For 8 crystals that contain barium, the Fermi velocity and density of states near the Fermi level are given in the following table. The values were obtained from calculations with PBEsol in GPAW.

| crystal | structure | mean Fermi velocity (×10⁵ m/s) | DOS within 0.2 eV of the Fermi level (states/eV per atom) |
|---|---|---|---|
| BaAg2Pb | R-3m | 6.6 | 0.324 |
| BaCdPt | P-6m2 | 5.5 | 0.376 |
| BaCdSn2 | Amm2 | 6.0 | 0.440 |
| BaAlSi | P-6m2 | 4.3 | 0.569 |
| Ba2P | R-3m | 2.9 | 0.669 |
| BaLu2Ta | P-6m2 | 2.7 | 1.274 |
| Ba3Sr | Fm-3m | 2.7 | 1.439 |
| BaCa | CsCl type | 2.5 | 1.672 |

As a rule, crystals with a higher Fermi velocity are seen to have a lower density of states near the Fermi level, although there are exceptions. The trend does not hold everywhere. Compared with BaCdPt, BaCdSn2 has a higher Fermi velocity (6.0 ×10⁵ m/s against 5.5 ×10⁵ m/s), but its density of states near the Fermi level is higher (0.440 states/eV per atom against 0.376 states/eV per atom). For BaCa, the density of states near the Fermi level is highest in the table, at 1.672 states/eV per atom. For BaAg2Pb, it is lowest, at 0.324 states/eV per atom.